Table: band gaps of crystals of space group Pmm2 that contain oxygen

For 10 crystals of space group Pmm2 that contain oxygen, the band gaps were calculated with LDA using SIESTA. The results are tabulated below. The crystal structures had been relaxed with r2SCAN before these calculations. Mean atomic masses were taken from the formulas, not from the calculations.

| crystal | mean atomic mass (u) | band gap (eV) |
|---|---|---|
| Zr3HfO8 | 48.3 | 3.99 |
| Sr2ZrHfO6 | 54.1 | 3.34 |
| SrZr2PbO6 | 57.3 | 3.27 |
| CaZr2PbO6 | 52.6 | 3.21 |
| BaZr2PbO6 | 62.3 | 3.19 |
| Zr3TiO8 | 37.5 | 2.62 |
| Sr2HfTiO6 | 49.8 | 2.20 |
| CaSn2PbO6 | 58.1 | 1.01 |
| Hf2TiVO8 | 48.6 | 0.00 |
| Zr3NbO8 | 41.2 | 0.00 |

The mean atomic mass and the band gap did not follow each other in any clear way here.